For 13 crystals of space group P-6m2, the table gives the elastic constant C12, transverse speed of sound and elastic constant C44 as calculated with EAM in LAMMPS 22 Jul 2025.

| crystal | C12 (GPa) | transverse speed of sound (km/s) | C44 (GPa) |
|---|---|---|---|
| NiAg3 | 97 | 1.86 | 28 |
| CoAg3 | 102 | 2.02 | 34 |
| CoCuAg2 | 117 | 2.01 | 32 |
| Ni2Pd | 121 | 2.25 | 38 |
| CoCu3 | 122 | 2.43 | 37 |
| CoCu7 | 122 | 2.36 | 34 |
| NiCu6Pt | 124 | 2.24 | 42 |
| Co5Cu3 | 134 | 2.56 | 47 |
| CoNi4Pd5 | 142 | 2.14 | 36 |
| FeNi2 | 145 | 2.52 | 41 |
| CoNiPd2 | 149 | 2.19 | 39 |
| Co3Cu5 | 150 | 1.50 | 16 |
| Co3Pd | 157 | 2.43 | 53 |

The transverse speed of sound ranges from 1.50 km/s for Co3Cu5 to 2.56 km/s for Co5Cu3. In most cases, a crystal whose transverse speed of sound is higher also has a higher elastic constant C44. Compare CoCu3 with NiCu6Pt: the transverse speed of sound is 2.43 km/s and 2.24 km/s, so CoCu3 has the higher transverse speed of sound. The elastic constant C44 of CoCu3 (37 GPa) is nevertheless lower than that of NiCu6Pt (42 GPa). Mean transverse speed of sound: 1.96 km/s for the 3 crystals that contain silver, 2.26 km/s for the rest.